### Crystals that contain magnesium: effective electron mass and effective hole mass

For 19 crystals that contain magnesium, the table gives effective electron mass and effective hole mass. Everything in it was computed with r2SCAN+rVV10 in VASP 6.6.1. The mean atomic mass doesn't come out of the calculations at all. It is fixed by the formula.

| crystal | mean atomic mass (u) | electron mass (mₑ) | hole mass (mₑ) |
|---|---|---|---|
| MgPbTeSe (P3m1) | 109.52 | 0.4 | 0.48 |
| MgCd2Pb3O6 (Imm2) | 80.56 | 0.4 | 1.03 |
| MgTe (wurtzite) | 75.95 | 0.2 | 0.50 |
| MgPbS2 (P3m1) | 73.91 | 0.5 | 0.64 |
| MgZn8CdSe10 (Pm) | 72.47 | 0.1 | 0.34 |
| MgCdSn2O4 (P4mm) | 54.77 | 0.4 | 0.62 |
| MgGe4SnO6 (Pmm2) | 44.13 | 0.4 | 0.82 |
| Mg2Ge (antifluorite) | 40.41 | 0.2 | 0.20 |
| MgGe5O6 (Pmm2) | 40.29 | 0.4 | 0.93 |
| Mg4HfN4 (P-43m) | 36.86 | 0.4 | 1.23 |
| SrMgO2 (P4/mmm) | 35.98 | 0.3 | 1.05 |
| Li2MgSnS4 (Pc) | 35.64 | 0.5 | 0.81 |
| LiMgAs (half-Heusler) | 35.39 | 0.3 | 0.33 |
| MgSc2O4 (I4/mmm) | 25.46 | 0.8 | 1.08 |
| Mg2TiSiO6 (R3) | 22.06 | 2.5 | 1.61 |
| LiMgP (half-Heusler) | 20.74 | 0.3 | 0.42 |
| MgO (P4/mmm) | 20.15 | 0.4 | 2.47 |
| MgO (rock salt) | 20.15 | 0.4 | 0.89 |
| MgCN2 (R-3m) | 16.08 | 0.9 | 1.15 |

MgO (P4/mmm) has the largest effective hole mass in the table (2.47 mₑ), and Mg2Ge has the smallest effective hole mass (0.20 mₑ). Going up in effective electron mass, the effective hole mass mostly goes up as well: a larger effective electron mass tends to come with a larger effective hole mass. A case that breaks the pattern is MgPbS2. Its effective electron mass is larger than that of SrMgO2 (0.5 mₑ vs. 0.3 mₑ), and still its effective hole mass is smaller, 0.64 mₑ against 1.05 mₑ for SrMgO2. A further case is Li2MgSnS4 versus Mg4HfN4: with 0.5 mₑ against 0.4 mₑ, Li2MgSnS4 has a larger effective electron mass, but with 0.81 mₑ against 1.23 mₑ, its effective hole mass is smaller. The 9 crystals that contain oxygen have a mean effective hole mass of 1.17 mₑ. The rest come to 0.61 mₑ.